# Table of calculated mean nearest-neighbour distances: crystals that contain tin

This table gives calculated values, not measured ones: the mean nearest-neighbour distances of 15 crystals that contain tin, obtained with PET-OMAD-S+D3(BJ) in UPET. The mean atomic mass in the table follows from the formula and is not a calculated result.

| crystal | structure | mean nearest-neighbour distance (Å) | mean atomic mass (u) |
|---|---|---|---|
| SiSnPb2Cl12 | C2 | 2.40 | 61.7 |
| ZnSnN2 | R-3m | 2.21 | 53.0 |
| HfSn3O8 | Pmmm | 2.18 | 55.2 |
| SnC | wurtzite | 2.16 | 65.4 |
| Sr2TiSnO6 | Fm-3m | 2.11 | 43.8 |
| SnO2 | P4_2/mnm | 2.05 | 50.2 |
| HfSnO4 | P2_1/m | 2.03 | 60.2 |
| GeSnC2 | Cm | 2.01 | 53.8 |
| GeSn3O8 | R-3 | 1.97 | 46.4 |
| SnF4 | I4/mmm | 1.95 | 38.9 |
| Si4SnC5 | P3m1 | 1.90 | 29.1 |
| Si7SnC8 | R3m | 1.88 | 25.7 |
| WSnO5 | I4mm | 1.85 | 54.6 |
| Si2Ge3SnN8 | Pm | 1.79 | 36.1 |
| SnSiO4 | P2 | 1.72 | 35.1 |

The mean nearest-neighbour distance ranges from 1.72 Å for SnSiO4 to 2.40 Å for SiSnPb2Cl12. Crystals with a larger mean nearest-neighbour distance mostly have a higher mean atomic mass as well. The tendency does not hold between Sr2TiSnO6 and WSnO5: the mean nearest-neighbour distance is 2.11 Å for Sr2TiSnO6 and 1.85 Å for WSnO5, but the mean atomic mass is 43.8 u for Sr2TiSnO6 and 54.6 u for WSnO5, so Sr2TiSnO6 has the lower mean atomic mass. Another exception involves ZnSnN2 and HfSnO4. The mean nearest-neighbour distance of ZnSnN2 is larger than that of HfSnO4, at 2.21 Å versus 2.03 Å, but its mean atomic mass of 53.0 u is lower than the 60.2 u of HfSnO4.